# Band gap, ionisation energy and electron affinity in a set of films with (100) faces

All values in the table are calculated results: the band gap, ionisation energy and electron affinity of 10 films with (100) faces, obtained with rSCAN in GPAW 26.7.0. All crystal structures come from an earlier relaxation with PBE.

<table>
<tr><th>crystal</th><th>crystal structure</th><th>film</th><th>band gap (eV)</th><th>ionisation energy (eV)</th><th>electron affinity (eV)</th></tr>
<tr><td>Al2GaAs2P(100)</td><td>I-4m2</td><td>8.0 Å</td><td>1.427</td><td>5.63</td><td>4.2</td></tr>
<tr><td>Si4Ge(100)</td><td>C2/m</td><td>11.3 Å, H-capped</td><td>1.355</td><td>4.98</td><td>3.6</td></tr>
<tr><td>GaIn2As2P(100)</td><td>I-4m2</td><td>8.4 Å</td><td>1.183</td><td>5.27</td><td>4.1</td></tr>
<tr><td>LiAgF2(100)</td><td>Pmn2_1</td><td>7.8 Å</td><td>1.630</td><td>6.26</td><td>4.6</td></tr>
<tr><td>AlGa2As3(100)</td><td>Imm2</td><td>8.1 Å</td><td>1.398</td><td>5.44</td><td>4.0</td></tr>
<tr><td>AlGa2P3(100)</td><td>Cmc2_1</td><td>17.5 Å</td><td>1.899</td><td>5.77</td><td>3.9</td></tr>
<tr><td>BaHCl(100)</td><td>P4/nmm</td><td>11.1 Å</td><td>3.925</td><td>4.99</td><td>1.1</td></tr>
<tr><td>Ga2O3(100)</td><td>C2/m</td><td>12.1 Å</td><td>2.559</td><td>7.49</td><td>4.9</td></tr>
<tr><td>GeO2(100)</td><td>Pbcn</td><td>8.8 Å</td><td>2.075</td><td>8.84</td><td>6.8</td></tr>
<tr><td>Te5Se(100)</td><td>P2</td><td>5.8 Å</td><td>0.735</td><td>5.59</td><td>4.9</td></tr>
</table>

When we compare the electron affinity with the ionisation energy, we see that a larger electron affinity usually comes with a higher ionisation energy. One case that goes against this is GaIn2As2P(100) compared with AlGa2P3(100). With an electron affinity of 4.1 eV against 3.9 eV, GaIn2As2P(100) has the larger electron affinity, but its ionisation energy of 5.27 eV is lower than the 5.77 eV of AlGa2P3(100). The largest electron affinity we found belongs to GeO2(100), at 6.8 eV. The smallest belongs to BaHCl(100), at 1.1 eV.